**Calculated minimum direct gap, electron affinity and ionisation energy of films that contain antimony**

Here you will find 14 films that contain antimony, each with its minimum direct gap, electron affinity and ionisation energy. None of these values are measured. They come from PBE calculations run in CP2K.

| crystal | crystal structure | film | minimum direct gap (eV) | electron affinity (eV) | ionisation energy (eV) |
|---|---|---|---|---|---|
| Co2SbAsS2(001) | P2_1 | 17.2 Å | 0.421 | 4.54 | 4.8 |
| In2SbP(110) | – | 9 Å, P at the surface | 0.466 | 4.38 | 4.8 |
| In2B2SbP3(11-20) | – | 7 Å, Sb at the surface | 0.666 | 4.22 | 4.6 |
| CaZrSb2(11-20) | R-3m | 4.2 Å | 0.985 | 3.76 | 4.6 |
| Si2Ge2SbN3O2(100) | – | 10 Å, Sb at the surface | 1.028 | 3.25 | 4.3 |
| Al2SbAs(11-20) | R3m | 10.6 Å | 1.034 | 4.50 | 5.1 |
| Al3Sb2As(11-20) | P3m1 | 8.6 Å | 1.152 | 4.19 | 5.1 |
| Cd2AgAuSb2(11-20) | R3m | 4.7 Å | 1.308 | 3.58 | 4.9 |
| AlSb(110) | zinc blende | 13.2 Å | 1.341 | 4.18 | 4.9 |
| AlGaIn2Sb4(010) | Cm | 4.5 Å | 1.374 | 3.84 | 5.0 |
| Al2GaSb3(11-20) | P3m1 | 4.4 Å | 1.427 | 3.80 | 5.1 |
| GaInSbP(11-20) | R3m | 4.3 Å | 1.599 | 3.64 | 5.2 |
| Al4SbAs3(010) | Cm | 4.1 Å | 1.980 | 3.79 | 5.6 |
| SrSb2O6(11-20) | P-31m | 5.4 Å | 2.209 | 4.42 | 6.6 |

As a rule, the minimum direct gap is larger where the ionisation energy is higher. This is a tendency, not a strict law. Compare Co2SbAsS2(001) with Si2Ge2SbN3O2(100). Although Co2SbAsS2(001) has the higher ionisation energy (4.8 eV, against 4.3 eV), its minimum direct gap of 0.421 eV is smaller than the 1.028 eV of Si2Ge2SbN3O2(100). Al2SbAs(11-20) and AlSb(110) also go against the tendency. The ionisation energy of Al2SbAs(11-20) is 5.1 eV and that of AlSb(110) is 4.9 eV, while their minimum direct gaps are 1.034 eV and 1.341 eV, so the minimum direct gap of Al2SbAs(11-20) is smaller. The minimum direct gap ranges from 0.421 eV for Co2SbAsS2(001) to 2.209 eV for SrSb2O6(11-20).